A survey of films with (110) faces that contain antimony by calculated electron affinity and ionisation energy

Listed below are 9 films with (110) faces that contain antimony, each with its electron affinity and ionisation energy as calculated with HSE06@PBE in GPAW. All structures had first been relaxed with PBEsol.

\begin{tabular}{lrrrr}
\hline
crystal & crystal structure & film & electron affinity (eV) & ionisation energy (eV) \\
\hline
K3Sb(110) & Fm-3m & 11.9 Å & 2.07 & 2.94 \\
Ba2AgSb(110) & Heusler & 11.6 Å & 2.44 & 2.88 \\
Li3Sb(110) & Fm-3m & 9.2 Å & 2.63 & 4.03 \\
In2SbP(110) & – & 8 Å, Sb at the surface & 3.53 & 4.52 \\
AlGa2Sb3(110) & C222\_1 & 11.6 Å & 3.89 & 4.75 \\
AlSb(110) & zinc blende & 8.7 Å & 3.93 & 5.17 \\
Si4SbN3O2(110) & – & 9 Å, Sb at the surface & 4.14 & 5.33 \\
ZnSnSb2(110) & – & 9 Å, Sb at the surface & 4.27 & 4.73 \\
In5Sb3P2(110) & – & 12 Å, P at the surface & 4.29 & 5.01 \\
\hline
\end{tabular}

Where the electron affinity is larger, the ionisation energy is usually higher too. Against this tendency, ZnSnSb2(110) has a larger electron affinity than AlSb(110) (4.27 eV against 3.93 eV) but a lower ionisation energy (4.73 eV against 5.17 eV). Between Ba2AgSb(110) and Si4SbN3O2(110) lies the full spread in ionisation energy, from 2.88 eV to 5.33 eV.